# Table of Fermi velocity and density of states at the Fermi level for crystals of two elements

This table records the Fermi velocity and density of states at the Fermi level calculated for 6 crystals of two elements. VASP was used with rSCAN throughout. The crystal structures had been relaxed with PBEsol before these calculations.

| crystal | structure | mean Fermi velocity (×10⁵ m/s) | DOS at the Fermi level (states/eV per atom) |
|---|---|---|---|
| NiCu | CsCl type | 1.95 | 1.4 |
| TiNi | P4/nmm | 2.14 | 1.1 |
| NiCu | Cmmm | 3.79 | 0.7 |
| NiCu | WC type | 4.01 | 0.7 |
| NiCu | R-3m | 4.10 | 0.7 |
| TiGe | P4/nmm | 4.85 | 0.6 |

Of the crystals in the table, NiCu (CsCl type) had the highest density of states at the Fermi level, at 1.4 states/eV per atom, and TiGe the lowest, at 0.6 states/eV per atom. Crystals with a higher density of states at the Fermi level mostly had a lower Fermi velocity.